Calculations with MACE-MPA-0 in MACE 0.3.16 give the elastic constant C44, Debye temperature and Young's modulus of the 19 crystals of space group I4mm listed here.

| crystal | C44 (GPa) | elastic Debye temperature (K) | Young's modulus (GPa) |
|---|---|---|---|
| YZnPt | 6.40 | 173.7 | 53.24 |
| BaSr3Sb2O | 20.48 | 234.5 | 61.32 |
| Ca4SbAs | 24.49 | 298.6 | 62.58 |
| La3BiCl4O4 | 17.92 | 250.9 | 63.67 |
| NaLi2CuO2 | 18.30 | 444.2 | 73.80 |
| ZrHfN2O | 17.15 | 294.2 | 84.68 |
| LiGdAl3 | 46.26 | 362.9 | 91.72 |
| HfTiN2O | 22.85 | 348.3 | 105.07 |
| ZrHfZn | 85.39 | 258.8 | 109.65 |
| Li6PbO5 | 32.09 | 477.2 | 110.43 |
| GdAl3Ni | 54.88 | 381.9 | 125.30 |
| TiAlAg | 85.72 | 386.5 | 139.58 |
| TiAlCo | 63.32 | 436.4 | 139.91 |
| Ti3Al2Cu2 | 91.11 | 462.0 | 157.05 |
| NiPt3Si4 | 63.56 | 340.6 | 182.35 |
| AlFeMo | 101.75 | 457.0 | 209.23 |
| ZrTi2N2O | 69.05 | 575.7 | 230.59 |
| ZrTi5CrN7 | 92.82 | 715.5 | 313.82 |
| Zr2VCN2 | 107.51 | 662.0 | 336.70 |

Crystals with a higher Young's modulus tend to have a higher Debye temperature as well. NiPt3Si4 and NaLi2CuO2 go against this tendency. The Young's modulus of NiPt3Si4 is higher (182.35 GPa against 73.80 GPa), while its Debye temperature is lower: 340.6 K against 444.2 K. With 109.65 GPa and 110.43 GPa, ZrHfZn and Li6PbO5 are nearly matched in Young's modulus. In Debye temperature, however, they differ clearly: 258.8 K for ZrHfZn and 477.2 K for Li6PbO5.